This entry recorded the work function and density of states near the Fermi level of 9 films with (110) faces. All values were calculated at the PBE level with GPAW 26.7.0. Structural relaxation had been carried out earlier with a different method, PBEsol.

| crystal | crystal structure | film | work function (eV) | DOS within 0.2 eV of the Fermi level (states/eV per atom) |
|---|---|---|---|---|
| Si2C(110) | Imma | 11.3 Å | 4.6 | 0.22 |
| Cu(110) | fcc | 8.8 Å | 4.3 | 0.28 |
| NiRuSi2(110) | – | 8 Å, Ru at the surface | 4.7 | 0.56 |
| TiSiGe(110) | C2/c | 7.6 Å | 3.4 | 0.62 |
| WMoSi4(110) | Cmme | 3.9 Å | 4.9 | 0.62 |
| MgZrGaRu(110) | F-43m | 6.8 Å | 4.0 | 0.75 |
| ScNbGa2(110) | P4/mmm | 8.2 Å | 3.8 | 0.76 |
| ScHfCu2(110) | P4/mmm | 11.3 Å | 3.7 | 1.10 |
| Fe(110) | bcc | 9.9 Å | 4.9 | 1.13 |

In these data, the density of states near the Fermi level did not follow the work function in any recognisable way.